**Point defects in crystals that contain sulfur: change in volume per atom, density of states near the Fermi level and distance to the site's neighbours**

We calculated the change in volume per atom, density of states near the Fermi level and distance to the site's neighbours of 8 point defects in crystals that contain sulfur with rev-vdW-DF2, using Quantum ESPRESSO. The results are listed below.

```
crystal    crystal structure                      defect  change in volume (%)  DOS within 0.4 eV of the Fermi level (states/eV per atom)  mean distance to neighbours (Å)
TiMoS4                 P-6m2                    11.1% Nb                   0.2                                                       0.30                             2.44
TaMo3S8                P-6m2   P-doped, cell of 36 atoms                  −0.4                                                       0.29                             2.43
Pt2Se3S                 P3m1                    16.7% Br                   2.4                                                       0.37                             2.72
NbMoSe2S2              P-6m2  Sb-doped, cell of 24 atoms                   3.6                                                       0.61                             2.71
NbW3SeS7                P3m1                    4.76% Sb                   1.1                                                       0.35                             2.80
PtSeS                   P3m1                       25% N                  −6.1                                                       0.26                             2.25
TiMoSe2S2               P3m1                    12.5% As                   0.1                                                       0.43                             2.55
Nb2CS2                  R-3m  Cl-doped, cell of 35 atoms                   0.6                                                       0.31                             2.61
```

The density of states near the Fermi level is highest for Sb-doped NbMoSe2S2, at 0.61 states/eV per atom, and lowest for PtSeS with 25% N, at 0.26 states/eV per atom. The density of states near the Fermi level and the change in volume per atom tend to rise together: a higher density of states near the Fermi level usually comes with a larger change in volume per atom. The tendency does not hold for TiMoSe2S2 with 12.5% As and NbW3SeS7 with 4.76% Sb. Although TiMoSe2S2 with 12.5% As has a higher density of states near the Fermi level (0.43 states/eV per atom against 0.35 states/eV per atom), its change in volume per atom of 0.1 % is smaller than the 1.1 % of NbW3SeS7 with 4.76% Sb. For the 5 entries that contain selenium, the mean density of states near the Fermi level comes to 0.40 states/eV per atom. The other entries average 0.30 states/eV per atom.